Maximum zone-centre phonon frequency without LO shift, formation energy and Poisson's ratio of crystals that contain aluminium: calculated values

The following table presents the maximum zone-centre phonon frequency without LO shift, formation energy and Poisson's ratio of 11 crystals that contain aluminium, as calculated with PET-MAD-S 1.6 using UPET.

| crystal | max. phonon at Γ, no LO shift (cm⁻¹) | formation energy (eV/atom) | Poisson's ratio |
|---|---|---|---|
| AlCuAg (P3m1) | 297.6 | 0.01 | 0.3471 |
| NbAl3Cu3Mo (Pm) | 372.8 | −0.04 | 0.2977 |
| Al2Cu (antifluorite) | 282.2 | −0.20 | 0.2380 |
| CaAl2 (P6/mmm) | 347.6 | −0.28 | 0.1757 |
| Nb4Al3 (P6/mmm) | 513.0 | −0.36 | 0.2161 |
| TiTaAlRu (P4mm) | 312.3 | −0.37 | 0.3222 |
| AlGa4As5 (I-4m2) | 382.2 | −0.48 | 0.2408 |
| Al4SbAsP2 (Pmm2) | 399.5 | −0.54 | 0.2573 |
| ScAlP2 (P-4m2) | 391.8 | −0.89 | 0.3948 |
| MgAlInTe2S2 (C2) | 428.9 | −0.94 | 0.2762 |
| AlRh (CsCl type) | 284.3 | −1.17 | 0.2432 |

The values of the Poisson's ratio span the interval between 0.1757, found for CaAl2, and 0.3948, found for ScAlP2. In the present set, the formation energy offers no clear indication of the Poisson's ratio.

These calculations make no statement about whether the crystals can all be obtained, and certain of them are known only as computed structures.